## The ionisation energy, electron affinity and band gap of films with (110) faces

Using HSE03 in VASP, I worked out the ionisation energy, electron affinity and band gap for 14 films with (110) faces, and these calculated values make up the table below. Prior to the calculations reported here, each structure was relaxed with r2SCAN.

```json
[
  {"crystal": "ZrCoBi(110)", "crystal structure": "half-Heusler", "film": "4.4 Å", "ionisation energy (eV)": 4.04, "electron affinity (eV)": 3.5, "band gap (eV)": 0.556},
  {"crystal": "Sn4PbSe5(110)", "crystal structure": "I4/mmm", "film": "9.0 Å", "ionisation energy (eV)": 4.24, "electron affinity (eV)": 3.7, "band gap (eV)": 0.587},
  {"crystal": "ZnSnSb2(110)", "crystal structure": "I-42d", "film": "8.9 Å", "ionisation energy (eV)": 4.77, "electron affinity (eV)": 4.3, "band gap (eV)": 0.443},
  {"crystal": "InSb(110)", "crystal structure": "zinc blende", "film": "11.5 Å", "ionisation energy (eV)": 4.80, "electron affinity (eV)": 3.8, "band gap (eV)": 1.030},
  {"crystal": "BSb(110)", "crystal structure": "zinc blende", "film": "7.4 Å", "ionisation energy (eV)": 5.08, "electron affinity (eV)": 4.4, "band gap (eV)": 0.720},
  {"crystal": "Si2GeC(110)", "crystal structure": "I-42d", "film": "3.5 Å", "ionisation energy (eV)": 5.21, "electron affinity (eV)": 4.1, "band gap (eV)": 1.119},
  {"crystal": "GaCuTe2(110)", "crystal structure": "I-42d", "film": "6.4 Å", "ionisation energy (eV)": 5.39, "electron affinity (eV)": 4.5, "band gap (eV)": 0.891},
  {"crystal": "BAs(110)", "crystal structure": "zinc blende", "film": "15.2 Å", "ionisation energy (eV)": 5.42, "electron affinity (eV)": 4.6, "band gap (eV)": 0.831},
  {"crystal": "CuInS2(110)", "crystal structure": "I-42d", "film": "7.8 Å", "ionisation energy (eV)": 5.68, "electron affinity (eV)": 4.1, "band gap (eV)": 1.553},
  {"crystal": "ZnO(110)", "crystal structure": "rock salt", "film": "7.6 Å", "ionisation energy (eV)": 5.76, "electron affinity (eV)": 4.9, "band gap (eV)": 0.892},
  {"crystal": "Ga3AsN2(110)", "crystal structure": "Cmc2_1", "film": "10.3 Å", "ionisation energy (eV)": 5.77, "electron affinity (eV)": 3.9, "band gap (eV)": 1.899},
  {"crystal": "AlP(110)", "crystal structure": "zinc blende", "film": "9.7 Å", "ionisation energy (eV)": 6.08, "electron affinity (eV)": 4.5, "band gap (eV)": 1.574},
  {"crystal": "TlPbI3(110)", "crystal structure": "Cmcm", "film": "4.4 Å", "ionisation energy (eV)": 6.51, "electron affinity (eV)": 4.4, "band gap (eV)": 2.156},
  {"crystal": "ZrSnS4(110)", "crystal structure": "Imma", "film": "5.1 Å", "ionisation energy (eV)": 6.52, "electron affinity (eV)": 4.5, "band gap (eV)": 2.017}
]
```

In most cases a larger band gap goes with a higher ionisation energy. InSb(110) and BAs(110) are a case where the tendency fails, since InSb(110) has the larger band gap (1.030 eV compared with 0.831 eV) but an ionisation energy that is lower (4.80 eV compared with 5.42 eV). The ionisation energy ranges from 4.04 eV for ZrCoBi(110) up to 6.52 eV for ZrSnS4(110).